The effective electron mass, band gap and density of crystals that contain sulfur as calculated

Listed here are the effective electron mass, band gap and density of 10 crystals that contain sulfur, each value calculated with LDA in SIESTA 5.4.2.

| crystal | structure | electron mass (mₑ) | band gap (eV) | density (g/cm³) |
|---|---|---|---|---|
| GaInS2 | R3m | 0.1 | 0.9 | 4.6 |
| Mg4TeSe2S | Cm | 0.2 | 2.0 | 3.2 |
| KYS2 | R-3m | 0.5 | 2.0 | 3.3 |
| RbInS2 | I-42d | 0.3 | 1.8 | 3.9 |
| Ag8SO3 | F-43m | 0.5 | 0.4 | 7.0 |
| Sc2GaInS6 | R3 | 0.5 | 0.8 | 3.9 |
| Zn4TeSeS2 | Pm | 0.1 | 0.7 | 5.2 |
| Zn2AlAgS4 | I-42m | 0.2 | 2.0 | 4.2 |
| Zn2CdS3 | P3m1 | 0.2 | 1.6 | 4.7 |
| CdZnS2 | P-4m2 | 0.1 | 1.5 | 4.7 |

Of the crystals listed, Ag8SO3 has the highest density (7.0 g/cm³) and Mg4TeSe2S the lowest density (3.2 g/cm³). Where the band gap is larger, the density tends to be lower. One deviation concerns Zn2CdS3 and Sc2GaInS6: with 1.6 eV against 0.8 eV, Zn2CdS3 has the larger band gap, yet its density, 4.7 g/cm³, is higher than the 3.9 g/cm³ of Sc2GaInS6.

The band gaps here come from LDA, which usually gives smaller values than measurements do.